For 17 point defects in crystals that contain vanadium, we calculated the outward shift of the neighbours, maximum shift of a host atom and defect formation energy with PBE+D3(BJ) in the unnamed code, and the results are collected below.

```
crystal,crystal structure,defect,mean outward shift of neighbours (Å),max. shift of a host atom (Å),defect formation energy (eV)
VBiP2Br2,Pm,"Bi-on-V antisite, cell of 24 atoms",0.5,0.577,0.80
VSeS,P-6m2,"S vacancy (site 1 of 2), cell of 35 atoms",0.4,1.206,2.10
ScVSe2S2,P3m1,"S vacancy (next to 3 Sc), cell of 23 atoms",0.2,0.426,1.50
VSnSe4,P2/m,"Sn-on-V antisite, cell of 24 atoms",0.2,0.257,1.14
VMoS4,P-6m2,"S vacancy (next to 3 V), cell of 23 atoms",0.2,0.521,2.05
NbVSnS6,Cm,"S vacancy (next to 2 Sn and 1 V), cell of 26 atoms",0.1,0.276,1.19
V2W2Te3S5,Cm,"S vacancy (site 2 of 5), cell of 23 atoms",0.1,0.165,3.64
VMoTe2S2,P3m1,"Mo-on-V antisite, cell of 24 atoms",0.0,0.048,0.38
VGaTe4,P2/m,"V vacancy, cell of 23 atoms",0.0,0.269,2.05
VWMo2S8,Cm,"W-on-Mo antisite (site 1 of 2), cell of 24 atoms",0.0,0.007,0.14
VWSe2S2,P3m1,"W vacancy, cell of 23 atoms",0.0,0.112,5.30
V2TeSeS2,P3m1,"V vacancy (next to 6 S), cell of 35 atoms",0.0,0.446,4.67
VMo3SeS7,Cm,"S vacancy (site 4 of 7), cell of 23 atoms",0.0,0.053,3.37
VWS4,P-6m2,"S vacancy (next to 3 W), cell of 23 atoms",0.0,0.047,3.47
VW3S8,Pmm2,"S vacancy (site 4 of 4), cell of 23 atoms",0.0,0.055,3.51
VBrCl,Cm,"Br vacancy, cell of 35 atoms",-0.1,0.152,3.73
VSe2,CdI2 type,"V vacancy, +1.5% biaxial strain in the (0001) plane, cell of 23 atoms",-0.1,0.087,3.43
```

Crystals with a larger outward shift of the neighbours mostly show a larger maximum shift of a host atom as well, with some exceptions. Comparing the S vacancy in V2W2Te3S5 and the V vacancy in V2TeSeS2 shows an exception. The outward shift of the neighbours is larger for the S vacancy in V2W2Te3S5 (0.1 Å) than for the V vacancy in V2TeSeS2 (0.0 Å). The maximum shift of a host atom, however, is smaller for the S vacancy in V2W2Te3S5 (0.165 Å) than for the V vacancy in V2TeSeS2 (0.446 Å). The same happens with the Mo-on-V antisite in VMoTe2S2 and the Br vacancy in VBrCl: the Mo-on-V antisite in VMoTe2S2 has the larger outward shift of the neighbours (0.0 Å vs -0.1 Å), while its maximum shift of a host atom (0.048 Å) is smaller than that of the Br vacancy in VBrCl (0.152 Å). In this set, the W-on-Mo antisite in VWMo2S8 has the smallest maximum shift of a host atom, at 0.007 Å, and the S vacancy in VSeS the largest maximum shift of a host atom, at 1.206 Å. The mean maximum shift of a host atom is 0.077 Å for the 5 crystals that contain tungsten and 0.360 Å for all the others. All defects are taken as neutral, with energies referred to the pure elements for any atoms added or removed.